Computed minimum direct gap, mean nearest-neighbour distance and density for crystals of space group P1

I've put the minimum direct gap, mean nearest-neighbour distance and density of 11 crystals of space group P1 into the table below. The figures come from PBEsol calculations run in VASP.

```
crystal,minimum direct gap (eV),mean nearest-neighbour distance (Å),density (g/cm³)
TeH2O3,3.44,1.25,4.52
SiGe2CN4O2,3.88,1.58,4.11
ScAl3B2N6,2.57,1.71,3.50
Si4GeSnN8,2.92,1.76,4.60
V2SbAsO8,1.34,1.79,5.08
Mg3Si2Ge2SnN8,1.85,1.87,4.42
Ta2SbAsO8,2.54,1.91,7.30
Mg2AsP7,0.47,2.28,2.86
Si10Ge5Sn,0.42,2.38,3.67
GaIn5As2P4,0.38,2.48,5.02
Zr3HfS8,0.91,2.52,4.97
```

On the whole, crystals with a larger mean nearest-neighbour distance have a smaller minimum direct gap, though not without exceptions. Ta2SbAsO8 has a larger mean nearest-neighbour distance than V2SbAsO8 (1.91 Å against 1.79 Å), but its minimum direct gap, 2.54 eV, is larger than that of V2SbAsO8, 1.34 eV. Of all the crystals here, SiGe2CN4O2 has the largest minimum direct gap (3.88 eV) and GaIn5As2P4 the smallest (0.38 eV). The 4 crystals that contain nitrogen have a mean minimum direct gap of 2.80 eV, compared with 1.36 eV for the rest. With a mean nearest-neighbour distance of 1.76 Å, Si4GeSnN8 is very close to V2SbAsO8 at 1.79 Å. Their minimum direct gap is another matter, at 2.92 eV and 1.34 eV respectively.